### Calculated formation energy, volume per atom and density of crystals that contain cobalt

The 9 crystals that contain cobalt in the table below were treated with LDA in SIESTA, and their calculated formation energy, volume per atom and density are listed. The mean atomic mass given in the table is derived from the composition alone and is not a result of the calculations.

| crystal | structure | mean atomic mass (u) | formation energy (eV/atom) | volume per atom (Å³) | density (g/cm³) |
|---|---|---|---|---|---|
| CoNi2Cu3Sn2 | Pm | 76 | −0.0036 | 12.640 | 9.93 |
| CoSiGe | P4/nmm | 53 | −0.3704 | 13.299 | 6.64 |
| ScCo6Ge6 | P6/mmm | 64 | −0.4362 | 12.470 | 8.55 |
| Al2CoCu | Cmme | 44 | −0.4620 | 11.725 | 6.25 |
| FeCoB2 | I-4m2 | 34 | −0.5113 | 7.566 | 7.48 |
| CoNi2Si6 | Immm | 38 | −0.5400 | 12.523 | 5.08 |
| Co2Ni3Si10 | Immm | 38 | −0.5541 | 12.490 | 5.09 |
| Co2NiPdSi3Ge | Pm | 55 | −0.5590 | 12.350 | 7.39 |
| HfCoNiSi2 | Cccm | 70 | −0.8572 | 12.780 | 9.15 |

Of the crystals considered, CoNi2Cu3Sn2 has the highest density, at 9.93 g/cm³, whereas CoNi2Si6, at 5.08 g/cm³, has the lowest. A higher density is, on the whole, accompanied by a higher mean atomic mass. This tendency is not without exceptions. FeCoB2 has a higher density than Al2CoCu (7.48 g/cm³ against 6.25 g/cm³), yet its mean atomic mass is lower (34 u against 44 u). Although its atoms are heavier, Al2CoCu is the less dense of the two because they take up more room, 11.725 Å³ per atom against 7.566 Å³ for FeCoB2.